Below are the density of states near the Fermi level, substitution energy and change in volume per atom of 8 aluminium-doped crystals. All values come from r2SCAN calculations run in the unnamed plane-wave code.

| crystal | crystal structure | defect | DOS within 0.4 eV of the Fermi level (states/eV per atom) | substitution energy (eV) | change in volume (%) |
|---|---|---|---|---|---|
| KNi2Se2 | I4/mmm | Al-doped, cell of 25 atoms | 0.91 | −1.105 | 1.5 |
| WN | WC type | Al-doped, cell of 36 atoms | 0.47 | −1.988 | −0.7 |
| InP | rock salt | Al-doped, cell of 32 atoms | 0.46 | −0.350 | −1.3 |
| W | bcc | Al-doped, cell of 32 atoms | 0.38 | −0.062 | −0.3 |
| La3Co4Sn13 | Pm-3n | Al-doped, cell of 40 atoms | 0.38 | 0.304 | −0.6 |
| HfTiSi2 | Pmn2_1 | Al-doped, cell of 32 atoms | 0.33 | 0.743 | 0.8 |
| WMoSi2Ge2 | Cmmm | Al-doped, cell of 36 atoms | 0.17 | −0.728 | −0.1 |
| Si11Pb | P3m1 | Al-doped, cell of 48 atoms | 0.06 | 0.338 | 0.6 |

At 0.91 states/eV per atom, the density of states near the Fermi level of Al-doped KNi2Se2 is the highest in the table. The lowest is that of Al-doped Si11Pb, at 0.06 states/eV per atom. The substitution energy and the density of states near the Fermi level tend to move in opposite directions: a higher substitution energy usually goes with a lower density of states near the Fermi level. Al-doped La3Co4Sn13 and Al-doped WMoSi2Ge2 go against this tendency. The substitution energy of Al-doped La3Co4Sn13 is higher (0.304 eV against −0.728 eV), yet its density of states near the Fermi level is higher: 0.38 states/eV per atom against 0.17 states/eV per atom. The mean density of states near the Fermi level is 0.19 states/eV per atom for the 3 crystals that contain silicon and 0.52 states/eV per atom for the others.

Defect energies are for neutral defects, with atoms exchanged with the pure elements.